## Worked example: net spin moments per atom of crystals of space group R-3m

Here we look at 8 crystals of space group R-3m. Their net spin moments per atom, given in the table, come from calculations with PBEsol carried out in FLEUR. Only the mean atomic mass does not stem from the calculations, since the formula already determines it.

```
crystal   net moment per atom (μB)  mean atomic mass (u)
Fe5Co4Ni                       2.1                 57.36
FeNi                           1.6                 57.27
Fe6CuSn4                       1.1                 79.41
YCo3                           0.8                 66.43
ErTlSe2                        0.7                132.40
CoNi3Pd4                       0.7                 82.59
LiVSe2                         0.5                 53.96
Ni3Ag2                         0.3                 78.36
```

The mean atomic mass does not follow the net spin moment per atom in any obvious way here.